Outward shift of the neighbours, defect formation energy and maximum shift of a host atom of point defects in crystals that contain lithium

We calculated outward shift of the neighbours, defect formation energy and maximum shift of a host atom for 9 point defects in crystals that contain lithium with SevenNet-0, running SevenNet. The values follow.

```
crystal    crystal structure                                             defect  mean outward shift of neighbours (Å)  defect formation energy (eV)  max. shift of a host atom (Å)
Li2Si2O5                Ccc2          O vacancy (3-fold site), cell of 35 atoms                                  -0.2                           5.9                          0.438
Na4LiF5                 R-3m  Li-on-Na antisite (site 2 of 2), cell of 30 atoms                                  -0.1                          -0.3                          0.184
Li3Sb                  Fm-3m        Li vacancy (next to 8 Li), cell of 31 atoms                                  -0.1                           0.6                          0.128
Li7Mg                  P-6m2         Li vacancy (site 3 of 3), cell of 47 atoms                                   0.0                           0.5                          0.193
Li2TaNbO6                 R3         Li vacancy (site 2 of 2), cell of 39 atoms                                   0.1                           4.3                          0.132
Li2S            antifluorite                       Li vacancy, cell of 47 atoms                                   0.1                           0.0                          0.168
BaLiH3      cubic perovskite                       Li vacancy, cell of 39 atoms                                   0.2                           1.7                          0.153
LiGaS2                Pna2_1   Li-on-S antisite (site 1 of 2), cell of 32 atoms                                   0.3                           1.3                          2.232
Li2Se3C             P6_3/mcm                       Se vacancy, cell of 35 atoms                                   0.5                           0.5                          1.223
```

In these data, defect formation energy does not follow maximum shift of a host atom in any clear way. Of all entries, the O vacancy in Li2Si2O5 has the highest defect formation energy (5.9 eV) and the Li-on-Na antisite in Na4LiF5 the lowest (-0.3 eV).